**Results for crystals that contain tin: effective hole mass, effective electron mass and minimum direct gap**

The table lists the effective hole mass, effective electron mass and minimum direct gap of 10 crystals that contain tin, calculated with PBE in CP2K.

| crystal | structure | hole mass (mₑ) | electron mass (mₑ) | minimum direct gap (eV) |
|---|---|---|---|---|
| ZnAl2SnN4 | Pm | 0.52 | 0.17 | 0.84 |
| K2SnPbBr6 | P4/mmm | 0.11 | 0.17 | 1.01 |
| KYSn2O6 | P4/mmm | 2.01 | 0.19 | 1.64 |
| HfSn3O8 | Immm | 1.68 | 0.25 | 1.41 |
| ZrHfSn2O8 | Pmmm | 1.81 | 0.29 | 1.61 |
| Hf2SiSnO8 | Cmm2 | 2.01 | 0.44 | 2.65 |
| Ba2SnS4 | Ama2 | 0.77 | 0.46 | 2.37 |
| Ti2Sn3O10 | Cmmm | 1.94 | 0.72 | 1.53 |
| La2SnPbS6 | I4/m | 0.62 | 0.86 | 1.03 |
| Sn2O3 | P2_1/c | 1.89 | 1.05 | 1.39 |

Mean effective hole mass: 1.89 mₑ for the 6 crystals that contain oxygen, 0.51 mₑ for the rest. Crystals with a larger minimum direct gap mostly have a larger effective hole mass as well. Compare Ba2SnS4 and Ti2Sn3O10. The minimum direct gap is 2.37 eV for Ba2SnS4 and 1.53 eV for Ti2Sn3O10, and the effective hole mass is 0.77 mₑ for Ba2SnS4 and 1.94 mₑ for Ti2Sn3O10. The crystal with the larger minimum direct gap thus has the smaller effective hole mass, against the tendency.